This table covers 8 crystals of space group P6_3mc. It shows the maximum zone-centre phonon frequency without LO shift, mean nearest-neighbour distance and minimum direct gap of each. The values were computed with PBEsol, using the unnamed code.

| crystal | max. phonon at Γ, no LO shift (cm⁻¹) | mean nearest-neighbour distance (Å) | minimum direct gap (eV) |
|---|---|---|---|
| TiGeO4 | 1028 | 1.7486 | 4.405 |
| Ca2GeO4 | 936 | 1.8524 | 2.897 |
| Al2GaN3 | 837 | 1.9047 | 3.142 |
| Mg2Pd3O8 | 664 | 1.9813 | 0.809 |
| ZnO | 541 | 1.9692 | 0.630 |
| ScAuC | 445 | 2.3295 | 0.490 |
| SiSn | 347 | 2.5924 | 0.327 |
| MgZn2Te3 | 292 | 2.6533 | 1.329 |

The mean nearest-neighbour distance ranges from 1.7486 Å to 2.6533 Å. The low end is TiGeO4. The high end is MgZn2Te3. Crystals with a higher maximum zone-centre phonon frequency without LO shift mostly have a smaller mean nearest-neighbour distance. This is a tendency, not a strict rule. Compare Mg2Pd3O8 with ZnO. The maximum zone-centre phonon frequency without LO shift is higher for Mg2Pd3O8, at 664 cm⁻¹ against 541 cm⁻¹. The mean nearest-neighbour distance of Mg2Pd3O8, 1.9813 Å, is nevertheless larger than that of ZnO, 1.9692 Å.